This table covers 13 crystals that contain manganese. For each crystal it gives the elastic constant C11, longitudinal speed of sound and maximum zone-centre phonon frequency without LO shift. The values come from calculations with PET-OMat-S, run in UPET 0.3.1.

| crystal | structure | C11 (GPa) | longitudinal speed of sound (km/s) | max. phonon at Γ, no LO shift (cm⁻¹) |
|---|---|---|---|---|
| Mn2CoPd | P4/mmm | 201 | 5.3 | 274 |
| MnInGe | P4/nmm | 91 | 3.9 | 228 |
| Ti2VMn4W | R-3m | 327 | 6.1 | 293 |
| MnS | rock salt | 147 | 5.3 | 259 |
| MnFeNi2 | P4mm | 268 | 5.2 | 273 |
| LaMn4Zn8 | I4/mmm | 163 | 3.3 | 275 |
| MnCoNi2 | P3m1 | 297 | 5.4 | 280 |
| Mn6InSn | P-6m2 | 164 | 4.7 | 258 |
| MnCuAgSnSe4 | I-4 | 63 | 3.6 | 211 |
| Mn2ReSn | Heusler | 252 | 4.8 | 240 |
| Mn5Sn3 | P6_3/mcm | 108 | 3.6 | 261 |
| MnFe2PdPt2 | P4/mmm | 271 | 4.5 | 236 |
| MnFeCo9Pt | P3m1 | 286 | 5.0 | 263 |

The table shows a tendency. The longitudinal speed of sound mostly grows with the elastic constant C11. Compare MnFe2PdPt2 with MnS. The elastic constant C11 is higher for MnFe2PdPt2 (271 GPa against 147 GPa). The longitudinal speed of sound is lower for MnFe2PdPt2 (4.5 km/s against 5.3 km/s). This runs against the tendency. Another counterexample involves LaMn4Zn8 and MnInGe. Of the two, LaMn4Zn8 has the higher elastic constant C11: 163 GPa, while MnInGe has 91 GPa. Still, LaMn4Zn8 has a longitudinal speed of sound of 3.3 km/s, which is lower than the 3.9 km/s of MnInGe. Of the crystals in the table, 3 contain cobalt. For these, the longitudinal speed of sound averages 5.2 km/s. For the rest, it averages 4.5 km/s. LaMn4Zn8 has an elastic constant C11 of 163 GPa, close to the 164 GPa of Mn6InSn. Its longitudinal speed of sound of 3.3 km/s is clearly apart from the 4.7 km/s of Mn6InSn.